### Results for films with (001) faces: density of states near the Fermi level and mean nearest-neighbour distance

Here we report calculated density of states near the Fermi level and mean nearest-neighbour distance for 8 films with (001) faces. All values come from r2SCAN calculations run in VASP.

```
crystal	crystal structure	film	DOS within 0.2 eV of the Fermi level (states/eV per atom)	mean nearest-neighbour distance (Å)
Rb2AgCl3(001)	–	8 Å, Rb at the surface	0.18	2.83
CuAg(001)	P2_1/m	17.9 Å	0.27	2.57
NiGe(001)	Pnma	11.5 Å	0.43	2.33
RhGe(001)	Pnma	12.9 Å	0.44	2.45
Nb2VCN2(001)	I4/mmm	20.0 Å	0.52	2.09
TiGe2(001)	Fddd	6.5 Å	0.99	2.65
Mo(001)	bcc	6.3 Å	1.29	2.60
Rh(001)	fcc	5.7 Å	1.48	2.64
```

Knowing the density of states near the Fermi level of a crystal in this set says little about its mean nearest-neighbour distance. Looking at the density of states near the Fermi level, the largest value belongs to Rh(001) (1.48 states/eV per atom) and the smallest to Rb2AgCl3(001) (0.18 states/eV per atom).